**Elastic constant C11, Debye temperature, density and bulk modulus for crystals of two elements**

Listed: elastic constant C11, Debye temperature, density and bulk modulus of 13 crystals of two elements. All values were calculated with EAM in LAMMPS.

```
crystal             C11 (GPa)  elastic Debye temperature (K)  density (g/cm³)  bulk modulus (GPa)
AgPt (NiAs type)          324                          242.5            16.37                 183
Ni6Pt (R-3m)              298                          372.7            11.35                 179
Ag2Au7 (P-31m)            205                          174.5            17.45                 153
TaPt4 (I4/m)              263                          155.5            20.36                 206
Ag3Pt (P6_3/mmc)          204                          235.3            13.40                 136
AgMo7 (Im-3m)             365                          430.8            10.15                 216
Co3Pd2 (P-3m1)            271                          346.9            10.10                 186
CuPt7 (Fm-3m)             347                          261.6            20.49                 280
MgZr3 (Cu3Au type)        128                          290.1             5.49                 107
TaNi3 (I4/mmm)            305                          385.1            12.50                 219
Ni4Pt (R-3m)              290                          345.0            12.28                 179
FeCu3 (Cu3Au type)        152                          318.6             8.58                 130
FePt3 (Cu3Au type)        346                          282.6            19.12                 275
```

The elastic constant C11 ranges from 128 GPa for MgZr3 to 365 GPa for AgMo7. Crystals with a higher elastic constant C11 mostly have a higher bulk modulus as well. An exception is Ni6Pt: its elastic constant C11 is higher than that of TaPt4 (298 GPa against 263 GPa), yet its bulk modulus is lower (179 GPa against 206 GPa). The tendency is also not followed by AgMo7 when compared with FePt3. Although a higher elastic constant C11 is recorded for AgMo7 (365 GPa, against 346 GPa for FePt3), its bulk modulus of 216 GPa is lower than that of FePt3, which is 275 GPa.